## Calculated maximum gap near the Fermi level, distance to the site's neighbours and change in volume per atom for point defects in crystals that contain sulfur

For 8 point defects in crystals that contain sulfur we calculated the maximum gap near the Fermi level, distance to the site's neighbours and change in volume per atom with HSE06, using the unnamed code, and the results are collected in the table below.

```
crystal    crystal structure                      defect  max. gap near the Fermi level (eV)  mean distance to neighbours (Å)  change in volume (%)
SnS2                   Fd-3m                    12.5% Si                                 1.9                           2.3420                -3.135
NbTl3S4                I-43m                    8.33% Hg                                 1.3                           2.9709                -1.354
ZnCu2GeS4             Pmn2_1                    12.5% Ga                                 1.5                           2.3143                 0.520
CdS              zinc blende  Ca-doped, cell of 32 atoms                                 2.2                           2.6906                 1.271
Bi2S3O12                C2/c   P-doped, cell of 34 atoms                                 2.7                           2.1109                 1.397
AlGaCu2S4              I-42m                      10% Zn                                 1.9                           2.3464                 1.663
AgGaS2                 I-42d                      25% In                                 2.0                           2.4611                 3.387
In2S3                   R-3c                       25% Y                                 2.1                           2.7281                 3.782
```

Of all the crystals listed, NbTl3S4 with 8.33% Hg has the largest distance to the site's neighbours (2.9709 Å) and P-doped Bi2S3O12 the smallest (2.1109 Å). No consistent trend links the distance to the site's neighbours to the maximum gap near the Fermi level in these data.